The table that follows reports the elastic constant C13, bulk modulus and elastic constant C44 of 9 crystals of three elements, each calculated with PET-OMAD-S+D3(BJ) in UPET.

```
crystal           C13 (GPa)  bulk modulus (GPa)  C44 (GPa)
YAl4N5 (I4/m)           122              229.60        146
Sc3In2N5 (R-3m)         102              198.68        117
HfSiC2 (R3m)            104              171.85         20
Ga4InP5 (I-4m2)          63               81.23         53
Al2AsP (P-4m2)           63               79.62         51
Mg5TeSe4 (I4/m)          30               65.44         38
Mg4CdS5 (I-4m2)          55               60.50         24
NaCdP (P6_3mc)           10               33.22          8
Mg4AsBr5 (P-62m)         13               32.46         16
```

- Of all the entries, YAl4N5 reaches the highest elastic constant C13, 122 GPa, whereas NaCdP shows the lowest, 10 GPa.
- In general, the bulk modulus is higher where the elastic constant C13 is higher, although the trend is not strict.
- Compare HfSiC2 with Sc3In2N5. The elastic constant C13 is higher for HfSiC2 (104 GPa against 102 GPa), but the bulk modulus of HfSiC2 is lower (171.85 GPa against 198.68 GPa).